Point defects in crystals that contain nickel: calculated maximum gap near the Fermi level and defect formation energy

The following data cover 9 point defects in crystals that contain nickel. For each crystal they give the maximum gap near the Fermi level and defect formation energy, calculated with PBEsol in GPAW 26.7.0.

```
crystal     crystal structure                                              defect  max. gap near the Fermi level (eV)  defect formation energy (eV)
MgTi2NiO6                  R3                 Ti-on-Ni antisite, cell of 40 atoms                               0.836                         −4.62
Zr2NiPdSn2                R3m                    H interstitial, cell of 25 atoms                               0.311                          0.48
K2NiF4                 I4/mmm                    H interstitial, cell of 29 atoms                               0.752                          1.59
NiF2                   rutile                    O interstitial, cell of 25 atoms                               1.004                          2.69
YNiBi            half-Heusler                  Bi-on-Y antisite, cell of 24 atoms                               0.208                          2.90
V2NiTe2O10                P-1  O vacancy (next to 1 Te and 2 V), cell of 29 atoms                               0.614                          3.09
NiPtF6                    R-3                 Pt-on-Ni antisite, cell of 32 atoms                               0.667                          3.55
Mg3NiF8                  P2/m           F vacancy (site 3 of 4), cell of 23 atoms                               0.749                          4.43
CsKNiF6                 F-43m                         K vacancy, cell of 35 atoms                               1.629                          6.41
```

The maximum gap near the Fermi level and the defect formation energy do not appear to be related in any clear way in these data. A mean defect formation energy of 3.73 eV is found for the 5 crystals that contain fluorine. The other crystals give a mean of 0.46 eV. At 6.41 eV, the defect formation energy of the K vacancy in CsKNiF6 is the highest in the set. At −4.62 eV, that of the Ti-on-Ni antisite in MgTi2NiO6 is the lowest. Each defect is taken as neutral. Its energy is defined for atoms exchanged with the pure elements.